Table of minimum direct gap and mean nearest-neighbour distance, crystals of space group Fm-3m that contain oxygen

The table below lists the minimum direct gap and mean nearest-neighbour distance of 8 crystals of space group Fm-3m that contain oxygen, calculated with LDA in VASP. The mean atomic mass listed in the table is not a calculated result. It follows directly from the chemical formula.

| crystal | minimum direct gap (eV) | mean atomic mass (u) | mean nearest-neighbour distance (Å) |
|---|---|---|---|
| TaAlGe2O6 | 1.995 | 44.92 | 2.027 |
| SrTi2SnO6 | 1.454 | 39.81 | 2.093 |
| BaCaSn2O6 | 1.470 | 51.08 | 2.191 |
| Ba2NbBiO6 | 2.040 | 67.25 | 2.210 |
| BaSrHf2O6 | 3.560 | 67.79 | 2.215 |
| Ba2LaNbO6 | 3.120 | 60.25 | 2.222 |
| Ba2ZrSnO6 | 4.369 | 58.06 | 2.230 |
| Ba2ZrHfO6 | 3.274 | 64.04 | 2.237 |

The largest mean nearest-neighbour distance in the table belongs to Ba2ZrHfO6, at 2.237 Å. The smallest belongs to TaAlGe2O6, at 2.027 Å. There is a general tendency for the minimum direct gap to be larger in crystals whose mean nearest-neighbour distance is larger. SrTi2SnO6 and TaAlGe2O6 run against this tendency. SrTi2SnO6 has the larger mean nearest-neighbour distance of the two (2.093 Å against 2.027 Å), yet its minimum direct gap is smaller (1.454 eV against 1.995 eV). For Ba2NbBiO6 and BaSrHf2O6 the mean nearest-neighbour distance is 2.210 Å and 2.215 Å, nearly equal, whereas the minimum direct gap is clearly different, 2.040 eV and 3.560 eV.

These results do not indicate whether every crystal listed can be prepared, and some are purely hypothetical.